**Crystals that contain selenium: band gaps**

The band gaps tabulated here were calculated for 6 crystals that contain selenium. The calculations used HSE12s and were run in the unnamed plane-wave code. Structural relaxation was carried out separately, with r2SCAN, before the present calculations were run. The column for mean atomic mass follows from each formula alone and is independent of the calculations.

| crystal | structure | band gap (eV) | mean atomic mass (u) |
|---|---|---|---|
| CuPSe | Pnma | 0.0 | 57.83 |
| Zn5Cd2Se7 | R3m | 1.9 | 78.89 |
| SnSe2 | I-42d | 2.2 | 92.22 |
| Sn2Se3S | C2 | 2.4 | 84.40 |
| SnSeS | I2_12_12_1 | 2.6 | 76.58 |
| Sn2SeS3 | C2 | 2.8 | 68.76 |

The mean atomic mass and the band gap do not appear to be related in any consistent way here. Averaged over the 3 crystals that contain sulfur, the band gap is 2.6 eV. For the remaining crystals the average is 1.4 eV.